**A table of maximum atomic spin moment and gap between filled and empty levels for point defects in crystals that contain oxygen**

Collected here are 7 point defects in crystals that contain oxygen together with their maximum atomic spin moment and gap between filled and empty levels, as calculated in VASP 6.6.1 with mTASK. All structures had been relaxed with HSE06 before the properties were calculated with a different method.

\begin{tabular}{lrrrr}
\hline
crystal & crystal structure & defect & max. spin moment of an atom (μB) & gap between filled and empty levels (eV) \\
\hline
Ta2O5 & Pmmn & 12.5\% Mn & 3.07 & 1.295 \\
HfO2 & P4\_2/nmc & Rh-doped, cell of 24 atoms & 0.76 & 1.103 \\
MgWO4 & P2/c & 12.5\% Cu & 0.74 & 1.055 \\
BeO & P4\_2/mnm & As-doped, cell of 32 atoms & 0.42 & 1.469 \\
BaTiO3 & Amm2 & As-doped, cell of 40 atoms & 0.41 & 0.842 \\
Li3NbO4 & I-43m & P-doped, cell of 32 atoms & 0.36 & 0.990 \\
HfSiO4 & I4\_1/amd & Ba-doped, cell of 48 atoms & 0.23 & 0.483 \\
\hline
\end{tabular}

Crystals with a larger maximum atomic spin moment tend to have a larger gap between filled and empty levels as well. Not every pair fits, however. Compared with As-doped BeO, Rh-doped HfO2 has the larger maximum atomic spin moment, 0.76 μB against 0.42 μB, and still its gap between filled and empty levels of 1.103 eV is smaller than the 1.469 eV of As-doped BeO. Among these crystals, Ba-doped HfSiO4 has the smallest gap between filled and empty levels, 0.483 eV, and As-doped BeO the largest, 1.469 eV.